This table gathers calculated values of elastic constant C12, density and Young's modulus for 6 crystals of three elements. The calculations used MACE-MPA-0 and were run in MACE 0.3.16.

```
crystal	structure	C12 (GPa)	density (g/cm³)	Young's modulus (GPa)
GaAuSe2	R3m	61.66	6.427	22.44
Ta2Hg2O7	Fd-3m	111.50	9.731	175.82
Ti6AgIr	Pm-3	122.45	7.613	71.68
V2MnSi	Heusler	170.83	6.405	58.99
AlNi2W	Heusler	194.64	10.585	96.07
Ta3W3C4	P3m1	217.05	15.465	296.56
```

- As a general tendency, the Young's modulus is higher in crystals whose density is higher.
- Compare GaAuSe2 and V2MnSi: the density is higher for GaAuSe2 (6.427 g/cm³ against 6.405 g/cm³), while the Young's modulus of GaAuSe2 is lower (22.44 GPa against 58.99 GPa).
- The density is highest for Ta3W3C4 (15.465 g/cm³) and lowest for V2MnSi (6.405 g/cm³).